A survey of mean nearest-neighbour distance and formation energy in crystals that contain cadmium

The table below lists the mean nearest-neighbour distance and formation energy of 12 crystals that contain cadmium, all calculated with SevenNet-l3i5 in SevenNet.

```
crystal                mean nearest-neighbour distance (Å)  formation energy (eV/atom)
MgZn6CdO8 (Cm)                                       2.011                       −1.52
MgZn2CdO4 (Pm)                                       2.023                       −1.61
CdTiO3 (Imma)                                        2.030                       −2.22
Zn2CdO3 (I4/mmm)                                     2.133                       −1.13
HfCd4SnO8 (P2/m)                                     2.156                       −1.70
Cd4SiGe3As4P4 (P1)                                   2.422                       −0.12
ZnCd3S4 (Amm2)                                       2.465                       −0.67
CdPtSi (half-Heusler)                                2.667                       −0.17
Cd4Te2SeS (P3m1)                                     2.709                       −0.52
Al2Cd4AuIr (R3m)                                     2.722                       −0.13
Cd3Te2Se (Imm2)                                      2.759                       −0.52
CdPt3 (Cu3Au type)                                   2.862                       −0.20
```

- The formation energy spans a range from −2.22 eV/atom for CdTiO3 to −0.12 eV/atom for Cd4SiGe3As4P4.
- As a rule, crystals with a larger mean nearest-neighbour distance also tend to have a higher formation energy, though the tendency is not strict.
- One exception is Cd3Te2Se: its mean nearest-neighbour distance of 2.759 Å is larger than that of Cd4SiGe3As4P4 (2.422 Å), but its formation energy, −0.52 eV/atom, is lower than the −0.12 eV/atom of Cd4SiGe3As4P4.
- A useful split is between the 5 crystals that contain oxygen and the others. The mean formation energy is −1.64 eV/atom for the former and −0.33 eV/atom for the latter.